## Films that contain magnesium: minimum direct gap, electron affinity and surface energy

The minimum direct gap, electron affinity and surface energy tabulated here were calculated for 9 films that contain magnesium. The calculations used PBE and were run in VASP.

| crystal | crystal structure | film | minimum direct gap (eV) | electron affinity (eV) | surface energy (J/m²) |
|---|---|---|---|---|---|
| MgO(110) | rock salt | 16.5 Å | 2.099 | 2.56 | 2.17 |
| Mg2SnO4(100) | Pbam | 7.8 Å | 1.827 | 4.85 | 1.51 |
| MgZn3O4(11-20) | P3m1 | 6.6 Å | 1.776 | 4.15 | 0.99 |
| Mg5Se2S3(11-20) | R3m | 8.2 Å | 3.014 | 3.29 | 0.48 |
| Mg5TeSe3S(100) | Imm2 | 4.3 Å | 2.486 | 3.20 | 0.35 |
| Mg3Bi2(11-20) | P-3m1 | 4.7 Å | 1.031 | 3.50 | 0.34 |
| MgTe(10-10) | P6_422 | 6.5 Å | 2.204 | 3.40 | 0.30 |
| MgZn2CdTe4(010) | Cm | 6.7 Å | 1.774 | 3.58 | 0.26 |
| Mg2SO(110) | P4/mmm | 4.9 Å | 3.029 | 2.71 | 0.09 |

The minimum direct gap ranges from 1.031 eV for Mg3Bi2(11-20) up to 3.029 eV for Mg2SO(110). The minimum direct gap and the electron affinity broadly move in opposite directions: entries whose minimum direct gap is larger mostly have an electron affinity that is smaller.

One departure from the trend involves Mg2SnO4(100) and Mg3Bi2(11-20). The minimum direct gap is 1.827 eV for Mg2SnO4(100) and 1.031 eV for Mg3Bi2(11-20), whereas the electron affinity is 4.85 eV and 3.50 eV respectively, so the electron affinity of Mg2SnO4(100) is larger despite its larger minimum direct gap. Splitting the table, the 3 entries that contain sulfur average 2.843 eV in minimum direct gap, compared with 1.785 eV for the others.